# Table of lattice parameter a, Fermi velocity and density of states near the Fermi level for crystals of space group P4/mmm that contain platinum

For 7 crystals of space group P4/mmm that contain platinum, the lattice parameter a, Fermi velocity and density of states near the Fermi level were calculated with WC. The calculations were run in GPAW, and the results are collected in the table. The mean atomic mass is derived from the formula of each crystal rather than calculated.

```
crystal  a (Å)  mean Fermi velocity (×10⁵ m/s)  mean atomic mass (u)  DOS within 0.2 eV of the Fermi level (states/eV per atom)
Al2Pt     4.18                             8.1                  83.0                                                        0.4
NbCo2Pt   3.80                             3.0                 101.5                                                        0.5
Zr2NiPt   3.27                             4.0                 109.1                                                        1.1
Al2PtIr   2.88                             8.3                 110.3                                                        0.2
FePt      2.69                             5.1                 125.5                                                        0.6
NiPt      2.69                             2.8                 126.9                                                        2.0
FeNiPt2   2.69                             3.3                 126.2                                                        1.2
```

A tendency can be seen for the mean atomic mass to be lower in crystals whose lattice parameter a is larger.